## Table of band gaps, crystals that contain lithium

The table lists 10 crystals that contain lithium with their band gaps, calculated with G0W0@PBEsol in VASP 6.6.1. Relaxation of the structures had been done with r2SCAN in advance. Unlike the other columns, the mean atomic mass is fixed by the formula.

```json
[
  {"crystal": "Na3LiH4", "structure": "Pm-3m", "band gap (eV)": 5.57, "mean atomic mass (u)": 10.0},
  {"crystal": "LiI", "structure": "rock salt", "band gap (eV)": 5.95, "mean atomic mass (u)": 66.9},
  {"crystal": "LiNbO3", "structure": "R3c", "band gap (eV)": 5.18, "mean atomic mass (u)": 29.6},
  {"crystal": "Li4ZrTiO6", "structure": "C2", "band gap (eV)": 4.96, "mean atomic mass (u)": 21.9},
  {"crystal": "NaLi3H4", "structure": "Pm-3m", "band gap (eV)": 5.31, "mean atomic mass (u)": 6.0},
  {"crystal": "Li3P", "structure": "P6_3/mmc", "band gap (eV)": 1.47, "mean atomic mass (u)": 12.9},
  {"crystal": "Li3Sb", "structure": "P6_3/mmc", "band gap (eV)": 1.11, "mean atomic mass (u)": 35.6},
  {"crystal": "Li2IBr", "structure": "P4/mmm", "band gap (eV)": 6.26, "mean atomic mass (u)": 55.2},
  {"crystal": "Li2O", "structure": "antifluorite", "band gap (eV)": 7.37, "mean atomic mass (u)": 10.0},
  {"crystal": "Li3Sb", "structure": "Fm-3m", "band gap (eV)": 1.27, "mean atomic mass (u)": 35.6}
]
```

No tendency linking the band gap to the mean atomic mass can be made out from these values. Averaged over the 3 crystals that contain oxygen, the band gap is 5.84 eV. Over the remaining crystals it is 3.85 eV.